For 19 indium vacancies, the table gives the maximum shift of a host atom, defect formation energy and outward shift of the neighbours. The calculations used PBE as implemented in VASP.

| crystal | crystal structure | defect | max. shift of a host atom (Å) | defect formation energy (eV) | mean outward shift of neighbours (Å) |
|---|---|---|---|---|---|
| Ga2InN3 | P3m1 | In vacancy (site 1 of 2), cell of 35 atoms | 0.088 | 5.64 | 0.1 |
| Sc2InN3 | C2/m | In vacancy, cell of 23 atoms | 0.111 | 4.58 | 0.1 |
| ScAlInN3 | P3m1 | In vacancy, cell of 23 atoms | 0.121 | 3.86 | 0.1 |
| ScInN2 | R-3m | In vacancy, cell of 27 atoms | 0.135 | 4.25 | 0.1 |
| LiInTe2 | I-42d | In vacancy, cell of 31 atoms | 0.145 | 3.75 | −0.1 |
| InCuAu2 | P4/mmm | In vacancy, +1% biaxial strain in the (001) plane, cell of 31 atoms | 0.194 | 0.64 | −0.1 |
| Ga3InN4 | P6_3mc | In vacancy, cell of 31 atoms | 0.194 | 5.32 | 0.1 |
| ScZnInO4 | Imma | In vacancy, cell of 27 atoms | 0.197 | 7.42 | 0.2 |
| AlIn3O6 | R3 | In vacancy (site 1 of 3), cell of 39 atoms | 0.213 | 7.81 | 0.2 |
| GaInAg2S4 | I-4 | In vacancy, cell of 31 atoms | 0.227 | 4.00 | −0.1 |
| InCuO2 | P6_3/mmc | In vacancy, cell of 31 atoms | 0.272 | 5.68 | 0.2 |
| ScIn3O6 | R3 | In vacancy (site 1 of 3), cell of 29 atoms | 0.319 | 8.24 | 0.2 |
| In2AsP | P-4m2 | In vacancy, cell of 31 atoms | 0.336 | 3.73 | −0.2 |
| In2Au | P4/nmm | In vacancy (next to 5 Au and 8 In), cell of 23 atoms | 0.350 | 0.56 | −0.1 |
| GaIn3O6 | R3 | In vacancy (site 3 of 3), cell of 39 atoms | 0.364 | 8.06 | 0.2 |
| Sr2GaIn2Pb | P3m1 | In vacancy (next to 3 Pb), cell of 23 atoms | 0.423 | 0.22 | −0.4 |
| Al5In2P7 | R3m | In vacancy (site 1 of 2), cell of 41 atoms | 0.424 | 3.59 | −0.3 |
| In2SbP | P3m1 | In vacancy (next to 3 P and 1 Sb), cell of 35 atoms | 0.529 | 2.53 | −0.2 |
| In2BiSbTe6 | – | In vacancy (site 2 of 2), sheet, cell of 19 atoms | 2.587 | 1.43 | −0.5 |

Of all entries, the In vacancy in ScIn3O6 has the highest defect formation energy (8.24 eV). The In vacancy in Sr2GaIn2Pb has the lowest (0.22 eV). Crystals with a higher defect formation energy mostly have a larger outward shift of the neighbours as well. The In vacancy in Al5In2P7 and the In vacancy in In2Au go against this tendency. The defect formation energy of the In vacancy in Al5In2P7 is higher (3.59 eV against 0.56 eV), yet its outward shift of the neighbours is smaller (−0.3 Å against −0.1 Å). For the 5 crystals that contain oxygen, the mean defect formation energy is 7.44 eV, against 3.15 eV for the rest.